Effective electron mass and minimum direct gap of crystals that contain oxygen from calculation

The effective electron mass and minimum direct gap shown in the table for 10 crystals that contain oxygen are not measured but computed, using GLLB-SC as implemented in GPAW 26.7.0. Before these calculations, the crystal structures had been relaxed with a different method, namely PBEsol. Unlike the other columns, the mean atomic mass is not computed from the calculations. It is fixed by the formula alone.

| crystal | structure | electron mass (mₑ) | minimum direct gap (eV) | mean atomic mass (u) |
|---|---|---|---|---|
| SnPbO3 | cubic perovskite | 0.304 | 4.7 | 75 |
| BaZrO3 | cubic perovskite | 0.577 | 6.4 | 55 |
| MgZnSnO4 | Imma | 0.352 | 3.8 | 39 |
| MgSnO3 | cubic perovskite | 0.290 | 4.8 | 38 |
| AlGa2InO6 | P-3m1 | 0.318 | 4.4 | 38 |
| SnSiO4 | I-4 | 0.676 | 6.6 | 35 |
| NaGaO2 | R-3m | 0.390 | 6.2 | 31 |
| TiO2 | Fd-3m | 1.154 | 5.8 | 27 |
| SiO2 | P4_12_12 | 0.582 | 9.8 | 20 |
| NaO | P6_3/mmc | 0.972 | 4.6 | 19 |

Of all the crystals in the table, TiO2 has the largest effective electron mass, at 1.154 mₑ, whereas MgSnO3 has the smallest effective electron mass, at 0.290 mₑ. As a tendency, the crystals whose mean atomic mass is higher show a smaller effective electron mass, even if a few do not fit. BaZrO3 and MgSnO3 run against this tendency. BaZrO3 has the higher mean atomic mass (55 u against 38 u), while its effective electron mass of 0.577 mₑ is larger than the 0.290 mₑ of MgSnO3.